**Computed band gap and effective electron mass across crystals that contain phosphorus**

Below are the band gap and effective electron mass of 15 crystals that contain phosphorus. All values come from r2SCAN+rVV10 calculations run in VASP. As input, the calculations used structures previously relaxed with PBE.

| crystal | structure | band gap (eV) | electron mass (mₑ) |
|---|---|---|---|
| Al5As3P2 | R3m | 1.69 | 0.323 |
| Al3GaB2AsP5 | Cm | 0.97 | 0.309 |
| CdHgPCl | Pmm2 | 1.17 | 0.199 |
| In6AsP5 | P3m1 | 0.59 | 0.054 |
| NaAgBi2P4Se12 | P1 | 1.98 | 1.028 |
| BaNa2MgPNO8 | P3 | 4.99 | 0.622 |
| AlGa3P4 | R3m | 1.76 | 0.406 |
| AlGa2P2N | Imm2 | 0.67 | 0.140 |
| Cd4P6ICl | C2 | 1.39 | 0.328 |
| Al3GaB2As4P2 | Cm | 0.54 | 0.289 |
| Al6Sb3As2P | Cm | 0.77 | 0.135 |
| YMg2PO6 | Cc | 4.23 | 0.448 |
| AlGa3InP5 | R3m | 1.50 | 0.165 |
| B2PN | P3m1 | 0.59 | 0.405 |
| AlGa4P5 | R3m | 1.85 | 0.350 |

Crystals with a larger band gap mostly have a larger effective electron mass as well, though not in every case. Against this trend, AlGa3InP5 has a larger band gap than B2PN (1.50 eV and 0.59 eV), but its effective electron mass of 0.165 mₑ is smaller than the 0.405 mₑ of B2PN. Al6Sb3As2P and Al3GaB2As4P2 also go against the tendency. Although the band gap of Al6Sb3As2P is larger (0.77 eV against 0.54 eV), its effective electron mass of 0.135 mₑ is smaller than the 0.289 mₑ found for Al3GaB2As4P2. At 1.028 mₑ, the effective electron mass of NaAgBi2P4Se12 is the largest in the set, while In6AsP5 comes lowest with 0.054 mₑ.